Calculated transverse speed of sound and minimum optical phonon frequency of crystals that contain silicon

Using tblite at the GFN1-xTB level, we obtain the transverse speed of sound and minimum optical phonon frequency for 12 crystals that contain silicon. The table below summarizes them.

| crystal | structure | transverse speed of sound (km/s) | min. optical phonon at Γ (cm⁻¹) |
|---|---|---|---|
| Si3PbC4 | Pmm2 | 4.465 | 126 |
| Si7Sn | P-4m2 | 3.687 | 60 |
| Si6GeSn | R3m | 3.387 | 60 |
| Si5Ge4SnC2 | Cm | 3.277 | 67 |
| Si5Ge3Sn2 | Cm | 2.925 | 39 |
| NbSi3Ge2C2 | Cm | 2.861 | 72 |
| Si2Ge3Sn | Cc | 2.764 | 43 |
| Si5GeSn2 | Pm | 2.757 | 26 |
| Si2Ge3Sn | Imm2 | 2.751 | 52 |
| Si5Sn3 | P-4m2 | 2.642 | 23 |
| Si10GeSn5 | P2 | 2.578 | 31 |
| SiSn | P-6m2 | 2.262 | 43 |

- Si3PbC4 shows the highest minimum optical phonon frequency in the table (126 cm⁻¹), while Si5Sn3 shows the lowest (23 cm⁻¹).
- A higher transverse speed of sound tends to go with a higher minimum optical phonon frequency in this table.
- Compare Si5GeSn2 with SiSn. The transverse speed of sound of Si5GeSn2 is higher (2.757 km/s against 2.262 km/s), while its minimum optical phonon frequency is lower (26 cm⁻¹ against 43 cm⁻¹).
- A mean minimum optical phonon frequency of 88 cm⁻¹ characterizes the 3 crystals that contain carbon, compared with 42 cm⁻¹ for the others.